## Data for crystals of four elements: minimum optical phonon frequency, volume per atom and shear modulus

The table below lists the minimum optical phonon frequency, volume per atom and shear modulus of 14 crystals of four elements, as I calculated them with SevenNet-l3i5 in SevenNet.

\begin{tabular}{lrrrr}
\hline
crystal & structure & min. optical phonon at Γ (cm⁻¹) & volume per atom (Å³) & shear modulus (GPa) \\
\hline
RbKFe4As4 & Cmmm & 73.9 & 20.5 & 21.88 \\
Pd3PtSiGe3 & Pm & 53.6 & 16.4 & 27.20 \\
Ti2NiPt3Si2 & Pm & 51.2 & 15.3 & 32.53 \\
YAlInN3 & P2\_1 & 108.2 & 14.6 & 51.43 \\
Al3NiIrRu & P4mm & 78.3 & 13.2 & 59.64 \\
ScGaIn2O6 & P-6m2 & 74.4 & 12.6 & 61.61 \\
CaZrTi2O6 & Fm-3m & -315.9 & 11.7 & 68.63 \\
Mg3NiSi2O8 & Pmc2\_1 & 95.5 & 10.6 & 70.84 \\
BaZr2PbO6 & P4/mmm & -108.1 & 15.2 & 76.61 \\
YAl2GaO6 & R3 & 167.8 & 10.4 & 79.60 \\
Lu3GaInN5 & R3m & 51.9 & 12.6 & 81.48 \\
SrZrAl2O6 & P4/mmm & -225.2 & 10.3 & 112.55 \\
YSc4GaN6 & C2 & 70.0 & 11.9 & 113.88 \\
Li2TaPO6 & P4/m & -543.3 & 9.7 & 122.08 \\
\hline
\end{tabular}

As a rule, the shear modulus falls as the volume per atom rises in this table, though not in every case. One deviation concerns BaZr2PbO6 and ScGaIn2O6: with 15.2 Å³ against 12.6 Å³, BaZr2PbO6 has the larger volume per atom, yet its shear modulus, 76.61 GPa, is higher than the 61.61 GPa of ScGaIn2O6. Compared with Mg3NiSi2O8, Lu3GaInN5 is also out of line. Its volume per atom is larger (12.6 Å³ against 10.6 Å³), whereas its shear modulus is higher (81.48 GPa against 70.84 GPa). The shear modulus of Li2TaPO6, 122.08 GPa, is the highest in the table, and that of RbKFe4As4, 21.88 GPa, is the lowest. Averaged over the 3 crystals that contain silicon, the shear modulus is 43.52 GPa. For the rest it is 77.22 GPa. A similar volume per atom does not mean a similar shear modulus here: CaZrTi2O6 (11.7 Å³) and YSc4GaN6 (11.9 Å³) have a shear modulus of 68.63 GPa and 113.88 GPa. Negative entries in the frequency column are imaginary frequencies written with a minus sign. They show that the structure as listed is not stable. These results say nothing about whether each crystal can be made. Some of the crystals have so far been described only on paper.